### Transverse speed of sound, elastic constant C44 and volume per atom for a set of crystals of space group P-42_1m

Here we give the transverse speed of sound, elastic constant C44 and volume per atom of 11 crystals of space group P-42_1m. The values come from MACE-MPA-0 calculations in MACE.

| crystal | transverse speed of sound (km/s) | C44 (GPa) | volume per atom (Å³) |
|---|---|---|---|
| La2Si3N4O3 | 4.1 | 71 | 13.1 |
| HfNbO4 | 3.1 | 74 | 12.6 |
| TaNbO4 | 3.1 | 69 | 12.1 |
| Y2Si3N4O3 | 4.7 | 76 | 12.0 |
| Lu2Si3N4O3 | 3.6 | 58 | 11.6 |
| HfVO4 | 3.6 | 89 | 11.5 |
| TaVO4 | 3.6 | 84 | 11.5 |
| TiNbO4 | 3.9 | 72 | 11.5 |
| TiTaO4 | 3.3 | 78 | 11.5 |
| HfGeO4 | 3.6 | 103 | 11.1 |
| TiSiO4 | 6.0 | 159 | 9.2 |

As a rule, the volume per atom is smaller where the elastic constant C44 is higher. The rule does not always hold. Compare HfNbO4 and Lu2Si3N4O3: elastic constant C44 74 GPa and 58 GPa, volume per atom 12.6 Å³ and 11.6 Å³. Here the crystal with the higher elastic constant C44 has the larger volume per atom, against the trend. A further case does not fit either. For Y2Si3N4O3 the elastic constant C44 is 76 GPa, and for TiNbO4 it is 72 GPa. The elastic constant C44 of Y2Si3N4O3 is therefore higher. Its volume per atom, however, is larger: 12.0 Å³ for Y2Si3N4O3 and 11.5 Å³ for TiNbO4.